Crystals that contain molybdenum, Young's modulus, volume per atom, bulk modulus and formation energy from calculation

For 14 crystals that contain molybdenum, Young's modulus, volume per atom, bulk modulus and formation energy were computed at the MACE-MPA-0 level using MACE 0.3.16 and are summarized in the table.

| crystal | Young's modulus (GPa) | volume per atom (Å³) | bulk modulus (GPa) | formation energy (eV/atom) |
|---|---|---|---|---|
| Ti2CrMo3N6 (P-31m) | 449.07 | 9.7 | 371.7 | -0.809 |
| Cr2Mo2CN3 (P-6m2) | 448.07 | 9.3 | 388.5 | -0.335 |
| VMo2N3 (Cmc2_1) | 406.65 | 9.7 | 345.6 | -0.567 |
| VMoN2 (Pmm2) | 384.72 | 9.4 | 338.6 | -0.675 |
| HfMo2N3 (P-3m1) | 368.64 | 10.8 | 306.5 | -0.640 |
| ZrMoN2 (P6_3/mmc) | 349.15 | 11.1 | 329.6 | -0.801 |
| NbWMo2 (P4/mmm) | 313.50 | 16.4 | 298.8 | -0.095 |
| ZrTiMoSi6 (P2) | 285.68 | 14.7 | 188.5 | -0.489 |
| TiTaMo10 (I4/mmm) | 274.93 | 15.9 | 284.9 | -0.091 |
| TaMo2 (CdI2 type) | 268.36 | 16.4 | 295.8 | -0.114 |
| TiNi3Ru3Mo (P4mm) | 239.72 | 13.2 | 217.0 | -0.176 |
| Hf3W2MoC3N3 (P31m) | 235.21 | 11.3 | 222.5 | -0.552 |
| Ti2TaNbMo4 (P2/m) | 177.04 | 16.4 | 212.8 | -0.083 |
| Fe2NiMo2Si4 (P3m1) | 105.73 | 13.9 | 163.5 | -0.125 |

In most cases the formation energy is higher where the volume per atom is larger. Compared with Cr2Mo2CN3, ZrMoN2 has a larger volume per atom (11.1 Å³ against 9.3 Å³), while its formation energy is lower (-0.801 eV/atom against -0.335 eV/atom). Volume per atom is almost the same for Cr2Mo2CN3 and VMoN2 (9.3 Å³, 9.4 Å³), whereas their formation energy values are -0.335 eV/atom and -0.675 eV/atom.